The table below lists the minimum optical phonon frequency, density, mean nearest-neighbour distance and elastic constant C11 of 9 crystals of three elements, all calculated with MACE-MPA-0 in MACE 0.3.16.

| crystal | structure | min. optical phonon at Γ (cm⁻¹) | density (g/cm³) | mean nearest-neighbour distance (Å) | C11 (GPa) |
|---|---|---|---|---|---|
| Ti2CuIr | P4/mmm | 92 | 9.91 | 2.6686 | 176.2 |
| AlPtW6 | Pm-3 | 77 | 17.55 | 2.5593 | 550.0 |
| InNiCu | P3m1 | 51 | 8.98 | 2.5562 | 203.5 |
| Fe5Co3Pt2 | P4/mmm | 60 | 11.11 | 2.5310 | 299.5 |
| ZnAlCo | half-Heusler | 193 | 5.57 | 2.4467 | 146.9 |
| LaZrN2 | R-3m | 115 | 7.29 | 2.3868 | 327.7 |
| TaVC | P-3m1 | 79 | 10.80 | 2.1145 | 460.2 |
| Hg2Ir2O7 | Fd-3m | 70 | 10.68 | 2.0480 | 225.7 |
| Si5Ge2C3 | R3m | 57 | 3.61 | 1.9955 | 139.6 |

Crystals with a higher density mostly had a higher elastic constant C11 as well. Against this tendency, Ti2CuIr had a higher density than LaZrN2 (9.91 g/cm³ against 7.29 g/cm³) but an elastic constant C11 that was lower (176.2 GPa against 327.7 GPa). The elastic constant C11 ranged from 139.6 GPa for Si5Ge2C3 to 550.0 GPa for AlPtW6, so these two crystals had the lowest and the highest elastic constant C11 in the set.